**Mean nearest-neighbour distance and surface energy of films with (110) faces**

Calculated values, Stillinger-Weber in LAMMPS 22 Jul 2025: mean nearest-neighbour distance and surface energy for 15 films with (110) faces, one row per crystal.

| crystal | crystal structure | film | mean nearest-neighbour distance (Å) | surface energy (J/m²) |
|---|---|---|---|---|
| CdTe(110) | zinc blende | 6.9 Å | 2.817 | 0.55 |
| ZnS(110) | zinc blende | 15.4 Å | 2.339 | 1.19 |
| Cd3SeS2(110) | Cmc2_1 | 18.8 Å | 2.544 | 0.86 |
| Cd2SeS(110) | I-42d | 8.4 Å | 2.552 | 0.85 |
| CdS(110) | zinc blende | 14.6 Å | 2.527 | 0.92 |
| GaN(110) | zinc blende | 9.5 Å | 1.954 | 2.42 |
| HgS(110) | zinc blende | 22.9 Å | 2.536 | 0.66 |
| HgZnTe2(110) | I-42d | 8.9 Å | 2.684 | 0.56 |
| ZnSe(110) | zinc blende | 18.3 Å | 2.455 | 0.95 |
| HgSe(110) | zinc blende | 8.8 Å | 2.634 | 0.53 |
| Zn2CdS3(110) | Cmc2_1 | 11.7 Å | 2.377 | 1.06 |
| CdZnS2(110) | I-42d | 7.9 Å | 2.396 | 1.03 |
| CdSe(110) | zinc blende | 11.0 Å | 2.620 | 0.78 |
| ZnTe(110) | zinc blende | 10.9 Å | 2.642 | 0.72 |
| HgTe(110) | zinc blende | 13.8 Å | 2.797 | 0.42 |

The surface energy runs from 0.42 J/m² for HgTe(110) up to 2.42 J/m² for GaN(110). The surface energy and the mean nearest-neighbour distance tend to move in opposite directions in this table, although a few rows break the pattern. I note Cd2SeS(110) as an exception. Against HgS(110), it has the higher surface energy (0.85 J/m² against 0.66 J/m²), while its mean nearest-neighbour distance is larger (2.552 Å against 2.536 Å). Taking only the 4 crystals that contain mercury, I get a mean surface energy of 0.54 J/m². The others give 1.03 J/m².